This table collects the calculated substitution energy and maximum gap near the Fermi level of 11 point defects in crystals that contain copper. All values come from r2SCAN calculations carried out in VASP.

```
crystal,crystal structure,defect,substitution energy (eV),max. gap near the Fermi level (eV)
Cu2ZnSnSe4,I-42m,"Al-doped, cell of 32 atoms",-0.11,0.46
AlCuO2,R-3m,"Mn-doped, cell of 28 atoms",-0.23,0.65
Zn2GaCuS4,I-42m,"Al-doped, cell of 32 atoms",1.17,1.66
In4CuAg3Te8,P-4,"Cd-doped, cell of 32 atoms",0.40,0.53
Cu2ZnSnS4,I-4,"Si-doped, cell of 32 atoms",2.76,0.42
Al3CuP2Se2,P-4m2,"Sn-doped, cell of 32 atoms",3.02,0.90
CuInS2,P-4m2,"Pb-doped, cell of 32 atoms",1.48,0.73
GaCuSe2,I-42d,"Cd-doped, cell of 40 atoms",0.82,0.42
Cu2O,Pn-3m,"In-doped, cell of 48 atoms",0.16,0.79
ZnCuAgSiTe4,I-4,"B-doped, cell of 32 atoms",1.21,0.50
Cu3TeS3Cl,R3m,"Br-doped, cell of 32 atoms",0.41,1.05
```

Within this set of crystals, the maximum gap near the Fermi level cannot be read off from the substitution energy. The values of substitution energy span the interval between Mn-doped AlCuO2, with −0.23 eV, and Sn-doped Al3CuP2Se2, with 3.02 eV.